Crystals of space group R-3m that contain oxygen compared by density, volume per atom and band gap

The table below lists the density, volume per atom and band gap of 9 crystals of space group R-3m that contain oxygen, calculated with LDA in GPAW 26.7.0.

| crystal | density (g/cm³) | volume per atom (Å³) | band gap (eV) |
|---|---|---|---|
| CoPdO2 | 8.34 | 9.827 | 0.000 |
| NiO2 | 4.88 | 10.296 | 0.860 |
| CuRhO2 | 7.31 | 11.275 | 0.693 |
| NaInO2 | 5.93 | 11.897 | 2.171 |
| Ca2Pt3O8 | 8.03 | 12.617 | 0.990 |
| ScTlO2 | 8.50 | 13.738 | 0.741 |
| KYO2 | 4.41 | 15.059 | 3.912 |
| NaLaO2 | 5.26 | 15.302 | 4.043 |
| AgBiO2 | 8.26 | 17.537 | 0.671 |

Looking at the band gap, CoPdO2 is at the low end of the table with 0.000 eV and NaLaO2 at the high end with 4.043 eV. The band gap mostly falls as the density rises. NaInO2 and NiO2 go against this: NaInO2 has a density of 5.93 g/cm³ and NiO2 one of 4.88 g/cm³, but the band gap is 2.171 eV for NaInO2 and 0.860 eV for NiO2, so that of NaInO2 is larger. Likewise, ScTlO2 does not follow the pattern relative to AgBiO2. Its density is higher (8.50 g/cm³, compared with 8.26 g/cm³ for AgBiO2), and yet its band gap of 0.741 eV is larger than the value of 0.671 eV for AgBiO2.

Band gaps calculated with LDA are usually smaller than measured ones.